Calculated band gap and density of crystals that contain magnesium

The table lists the band gap and density of 13 crystals that contain magnesium. All values were calculated with PBEsol in VASP.

```
crystal      structure  band gap (eV)  density (g/cm³)
BaNa2MgP2O8      P-3m1          5.001              3.9
LaLuMgO4          Aem2          3.953              7.5
MgZnS2             R3m          2.367              3.1
Na4Mg2Se3S        Fmm2          2.299              2.5
MgScS2I          I-4m2          2.040              3.3
Mg4TeSeS2           Cm          1.872              3.0
MgSnO2            Pmmn          1.605              5.2
MgZn2CdO4           P1          0.739              5.1
Mg4Ta2O9            P3          0.000              6.1
Mg2Ge             Pnma          0.000              3.4
MgSi2B2           Pnnm          0.000              2.5
Y3Mg2Sn          P-3m1          0.000              4.7
Mg6SnP            Amm2          0.000              2.8
```

The mean density is 5.6 g/cm³ among the 5 crystals that contain oxygen and 3.2 g/cm³ among the others. Sorting by density leaves the band gap scattered without a visible pattern.

Keep in mind that some of these crystals have only been described on paper. The calculations do not tell us whether all of them can be made.